Below are the minimum direct gaps of 9 crystals that contain sulfur. They were calculated, not measured. The method was r2SCAN, and the program was VASP 6.6.1. Before these calculations, all structures were relaxed with LDA. Mean atomic masses come from the formulas alone. No calculation was needed for them.

```json
[
  {"crystal": "MgS (P6_3mc)", "mean atomic mass (u)": 28, "minimum direct gap (eV)": 4.30},
  {"crystal": "MgZn4S5 (R3m)", "mean atomic mass (u)": 45, "minimum direct gap (eV)": 3.00},
  {"crystal": "Ca2ZrTiS2O4 (I4mm)", "mean atomic mass (u)": 35, "minimum direct gap (eV)": 2.75},
  {"crystal": "MgZn4CdS6 (R3m)", "mean atomic mass (u)": 49, "minimum direct gap (eV)": 2.36},
  {"crystal": "GeS2 (P3_221)", "mean atomic mass (u)": 46, "minimum direct gap (eV)": 2.16},
  {"crystal": "Cd2SeS (Pmn2_1)", "mean atomic mass (u)": 84, "minimum direct gap (eV)": 1.39},
  {"crystal": "ZrTiSn2S2O4 (I4mm)", "mean atomic mass (u)": 50, "minimum direct gap (eV)": 1.27},
  {"crystal": "Pb3TeSeS (P3m1)", "mean atomic mass (u)": 143, "minimum direct gap (eV)": 0.62},
  {"crystal": "PbS (rock salt)", "mean atomic mass (u)": 120, "minimum direct gap (eV)": 0.43}
]
```

- Where the mean atomic mass is higher, the minimum direct gap is mostly smaller.
- MgZn4S5 and Ca2ZrTiS2O4 go against this tendency. MgZn4S5 has the higher mean atomic mass, 45 u against 35 u. Yet its minimum direct gap is larger, 3.00 eV against 2.75 eV.
- The 3 crystals that contain magnesium have a mean minimum direct gap of 3.22 eV. The others have a mean of 1.44 eV.